Calculated with r2SCAN in VASP 6.6.1, the net spin moment per atom and band gap on the k-point mesh of 11 crystals of space group I-43m that contain fluorine are collected in the table below. The crystal structures had been relaxed with PBE+U before these calculations. A gap below 0.1 eV counts as zero. Unlike the other columns, the mean atomic mass comes from the formula rather than from the calculations.

```
crystal     net moment per atom (μB)  mean atomic mass (u)  gap on the k-point mesh (eV)
Ni3Bi4O6F6                       0.1                  64.3                          1.94
Mg3Cr4O6F6                       0.6                  25.8                          1.76
Co3As4O6F6                       0.2                  36.1                          1.45
Cr4Co3O6F6                       1.1                  31.3                          1.32
Mn3P4O6F6                        0.3                  26.2                          1.12
Mn3As4O6F6                       0.3                  35.5                          0.79
Mn3Bi4O6F6                       0.3                  63.7                          0.62
Mn3Pd4O6F6                       0.2                  42.1                          0.00
Co3Sb4O6F6                       0.2                  46.0                          0.00
Mn4Co3O6F6                       0.4                  31.9                          0.00
Ga4Ni3O6F6                       0.1                  35.0                          0.00
```

Across this set, the band gap on the k-point mesh does not follow the net spin moment per atom in any clear way.